We list below the band gap and density of 7 crystals that contain sodium. None of these numbers is measured: all come from PBE calculations run in VASP 6.6.1.

| crystal | structure | band gap (eV) | density (g/cm³) |
|---|---|---|---|
| Na6SiTe | P-6m2 | 0.0 | 2.1 |
| NaS | NiAs type | 0.0 | 2.2 |
| Na5LiF6 | C2/m | 6.3 | 2.7 |
| Na3Li2Ag3Se4 | Cm | 0.4 | 4.1 |
| Cs2NaAlF6 | Fm-3m | 6.7 | 4.3 |
| Na2Hg | I4/mcm | 0.0 | 4.5 |
| NaAg2 | P6/mmm | 0.0 | 6.5 |

Knowing the density of a crystal in this table tells us little about its band gap. The density ranges from 2.1 g/cm³ for Na6SiTe up to 6.5 g/cm³ for NaAg2.